**Maximum shift of a host atom and outward shift of the neighbours of point defects in crystals that contain oxygen**

This table holds calculated values for 8 point defects in crystals that contain oxygen. It gives their maximum shift of a host atom and outward shift of the neighbours. PET-OMat-S in UPET was used.

| crystal | crystal structure | defect | max. shift of a host atom (Å) | mean outward shift of neighbours (Å) |
|---|---|---|---|---|
| LiIO3 | P6_3 | Li-on-I antisite, cell of 30 atoms | 0.82 | 0.36 |
| LaCuSeO | P4/nmm | La vacancy, cell of 31 atoms | 0.24 | 0.24 |
| MgGa3InCdO8 | R3m | Ga vacancy, cell of 27 atoms | 0.32 | 0.22 |
| AlGa2InO6 | R3 | Al vacancy, cell of 39 atoms | 0.24 | 0.22 |
| HfO2 | – | Hf vacancy, sheet, cell of 35 atoms | 0.19 | 0.19 |
| HfNbO4 | P-42_1m | Nb vacancy, cell of 23 atoms | 0.28 | 0.18 |
| TiVP4O14 | P1 | V-on-P antisite (site 2 of 4), cell of 40 atoms | 0.26 | 0.18 |
| Na2TaNbO6 | R-3 | Na-on-Ta antisite, cell of 40 atoms | 0.34 | 0.16 |

The maximum shift of a host atom ranges from 0.19 Å for the Hf vacancy in HfO2 to 0.82 Å for the Li-on-I antisite in LiIO3. The maximum shift of a host atom varies without a clear pattern as the outward shift of the neighbours changes.